The following table gives minimum direct gaps for 12 crystals of space group R-3m that contain sulfur. The values were obtained from rev-vdW-DF2 calculations performed with Quantum ESPRESSO 7.5. The mean atomic mass is not a calculated result but follows directly from the chemical formula.

```json
[
  {"crystal": "Bi2Te2S", "minimum direct gap (eV)": 0.2, "mean atomic mass (u)": 141.04},
  {"crystal": "Pb4Bi2Te2S5", "minimum direct gap (eV)": 0.4, "mean atomic mass (u)": 127.87},
  {"crystal": "La2Te2S", "minimum direct gap (eV)": 1.1, "mean atomic mass (u)": 113.02},
  {"crystal": "Pb4As2Te2S5", "minimum direct gap (eV)": 0.2, "mean atomic mass (u)": 107.24},
  {"crystal": "Bi2S3", "minimum direct gap (eV)": 0.6, "mean atomic mass (u)": 102.83},
  {"crystal": "PdPt3S8", "minimum direct gap (eV)": 0.5, "mean atomic mass (u)": 79.01},
  {"crystal": "ZnSnS2", "minimum direct gap (eV)": 0.7, "mean atomic mass (u)": 62.05},
  {"crystal": "SnS2", "minimum direct gap (eV)": 1.0, "mean atomic mass (u)": 60.94},
  {"crystal": "ZrS2", "minimum direct gap (eV)": 1.5, "mean atomic mass (u)": 51.78},
  {"crystal": "GaS", "minimum direct gap (eV)": 1.3, "mean atomic mass (u)": 50.89},
  {"crystal": "AlS", "minimum direct gap (eV)": 2.5, "mean atomic mass (u)": 29.52},
  {"crystal": "BS", "minimum direct gap (eV)": 3.2, "mean atomic mass (u)": 21.44}
]
```

In the series BS 3.2 eV, AlS 2.5 eV, GaS 1.3 eV, where one element moves down its group, the minimum direct gap falls at each step. Mean atomic mass and minimum direct gap broadly run against each other in this set, with a higher mean atomic mass usually matched by a smaller minimum direct gap.

The tendency does not hold for La2Te2S compared with PdPt3S8. Although the mean atomic mass of La2Te2S is higher, 113.02 u as opposed to 79.01 u, its minimum direct gap of 1.1 eV is larger than the 0.5 eV of PdPt3S8. The 4 crystals that contain tellurium have a mean minimum direct gap of 0.5 eV, compared with 1.4 eV for the rest.